## Crystals that contain platinum, calculated net spin moment per atom, density of states near the Fermi level and degree of spin polarisation near the Fermi level

The table holds net spin moment per atom, density of states near the Fermi level and degree of spin polarisation near the Fermi level for 10 crystals that contain platinum. The values come from LAK calculations run in VASP 6.6.1. All calculations use structures relaxed earlier with PBE. The mean atomic mass is not a calculated result. It follows from the formula.

\begin{tabular}{lrrrrr}
\hline
crystal & structure & net moment per atom (μB) & DOS within 0.2 eV of the Fermi level (states/eV per atom) & mean atomic mass (u) & degree of spin polarisation (\%) \\
\hline
Co2Pt4Ge3 & Amm2 & 0.31 & 0.330 & 124 & 36.30 \\
Sr2FePtO6 & P4/mmm & 0.48 & 0.366 & 52 & 42.46 \\
Al2Co2Pt & I4/mmm & 0.61 & 0.407 & 73 & 27.30 \\
Sr2MnPtO6 & P4/mmm & 0.31 & 0.419 & 52 & 28.28 \\
CoCuPt & I4mm & 0.77 & 0.456 & 106 & 34.56 \\
FeNiPt2 & P4/mmm & 1.31 & 0.508 & 126 & 45.02 \\
CoPdPt & I4mm & 0.89 & 0.584 & 120 & 51.51 \\
Mn2FePt & P4/mmm & 2.59 & 0.627 & 90 & 54.98 \\
MnPt4 & I4/mmm & 0.79 & 0.938 & 167 & 42.22 \\
NiPt & I4\_1/amd & 0.69 & 0.942 & 127 & 71.28 \\
\hline
\end{tabular}

Density of states near the Fermi level ranges from 0.330 states/eV per atom for Co2Pt4Ge3 to 0.942 states/eV per atom for NiPt. Crystals with a higher density of states near the Fermi level mostly have a larger net spin moment per atom as well. NiPt and FeNiPt2 do not fit. The density of states near the Fermi level is higher for NiPt (0.942 states/eV per atom against 0.508 states/eV per atom), while the net spin moment per atom of NiPt is smaller (0.69 μB against 1.31 μB). The 4 crystals that contain cobalt have a mean density of states near the Fermi level of 0.444 states/eV per atom, the others one of 0.633 states/eV per atom.